Results for crystals that contain fluorine: formation energy and volume per atom

The table lists the formation energy and volume per atom of 14 crystals that contain fluorine, calculated with r2SCAN in GPAW. No calculation enters the mean atomic mass, which the formula alone fixes.

| crystal | formation energy (eV/atom) | mean atomic mass (u) | volume per atom (Å³) |
|---|---|---|---|
| Cs2SnF6 (Fm-3m) | -3.0021 | 55.4 | 21.2 |
| ScAg3Cl4F2 (I4/mmm) | -1.6036 | 54.8 | 28.2 |
| CsRbAg2F6 (I422) | -2.0600 | 54.8 | 17.1 |
| Sr4Cl5F3 (P-43m) | -3.1957 | 48.7 | 24.4 |
| Zn2PF (P-6m2) | -1.0176 | 45.2 | 16.6 |
| CaPbF6 (Fm-3m) | -2.9101 | 45.2 | 20.0 |
| Na4Br3F (Pm-3m) | -2.0254 | 43.8 | 23.7 |
| KIF4 (I4/mcm) | -2.0470 | 40.3 | 19.2 |
| AgHF2 (R-3m) | -1.3866 | 36.7 | 14.0 |
| Ca3AsF3 (Pm-3m) | -2.7882 | 36.0 | 22.1 |
| KCdCO3F (P-6m2) | -1.9145 | 32.9 | 13.8 |
| CoF2 (P4_2/mnm) | -2.2058 | 32.3 | 11.6 |
| NiF2 (P4_2/mnm) | -2.2489 | 32.2 | 11.1 |
| K2AlF5 (P4/mmm) | -3.4985 | 25.0 | 16.0 |

In most pairs, the crystal with the higher mean atomic mass also has the larger volume per atom. CsRbAg2F6 and Na4Br3F run against this tendency: CsRbAg2F6 has the higher mean atomic mass (54.8 u against 43.8 u), yet its volume per atom is smaller, 17.1 Å³ against 23.7 Å³. For AgHF2, the mean atomic mass is 36.7 u and the volume per atom 14.0 Å³. For Ca3AsF3, these are 36.0 u and 22.1 Å³, close in the first but not in the second.